This data set contains 7 crystals that contain cadmium. For each, CP2K with PBEsol provides the calculated mean nearest-neighbour distance, formation energy and density.

| crystal | structure | mean nearest-neighbour distance (Å) | formation energy (eV/atom) | density (g/cm³) |
|---|---|---|---|---|
| KCdSb | P4/nmm | 3.166 | −0.3822 | 4.776 |
| RbCdBr3 | P6_3mc | 2.988 | −1.4137 | 4.341 |
| Cd5TeSe4 | C2/m | 2.789 | −0.4159 | 7.051 |
| CdHgSn2PbS5 | I4mm | 2.728 | −0.4392 | 6.481 |
| CdHg2Se3 | C222 | 2.661 | −0.3123 | 7.097 |
| Cd3TeSeS | P3m1 | 2.632 | −0.4762 | 5.380 |
| CdS | P6_3mc | 2.536 | −0.6774 | 4.774 |

In most cases, a crystal whose density is higher also has a higher formation energy. CdHgSn2PbS5 and KCdSb run against this tendency: CdHgSn2PbS5 has the higher density (6.481 g/cm³ against 4.776 g/cm³), yet its formation energy is lower (−0.4392 eV/atom against −0.3822 eV/atom). The mean formation energy is −0.4015 eV/atom among the 3 crystals that contain selenium and −0.7281 eV/atom among the others. CdHg2Se3 has the highest formation energy in the table, at −0.3123 eV/atom, and RbCdBr3 has the lowest, at −1.4137 eV/atom.